I calculated the minimum direct gap, mean nearest-neighbour distance and density of 11 crystals that contain oxygen with AM05, using SIESTA 5.4.2, and collect the results in the table below.

```
crystal    structure  minimum direct gap (eV)  mean nearest-neighbour distance (Å)  density (g/cm³)
SiO2            Cmcm                     6.24                                1.623            1.828
SiO2          P3_121                     6.03                                1.631            2.698
Si3GeO8           P3                     4.64                                1.638            2.496
SiGeSn2O8      P-4m2                     1.83                                1.726            2.661
Li2SiO3       Cmc2_1                     5.48                                1.739            2.484
SiSb2O5       Cmc2_1                     2.39                                1.873            5.413
Na2SeO4         Cmcm                     3.06                                1.885            3.076
LiTaO3        P4/mbm                     2.66                                2.052            6.907
HfO2          P2_1/c                     4.01                                2.066           10.238
ZrO2        P4_2/nmc                     4.01                                2.079            6.103
Cs2O            R-3m                     1.41                                2.823            4.368
```

As a rule, though not without exception, a crystal with a larger mean nearest-neighbour distance also has a higher density here. An exception is Li2SiO3: its mean nearest-neighbour distance of 1.739 Å is larger than that of SiO2 (P3_121) (1.631 Å), but its density is lower, 2.484 g/cm³ compared with 2.698 g/cm³. The mean nearest-neighbour distance ranges from 1.623 Å for SiO2 (Cmcm) to 2.823 Å for Cs2O.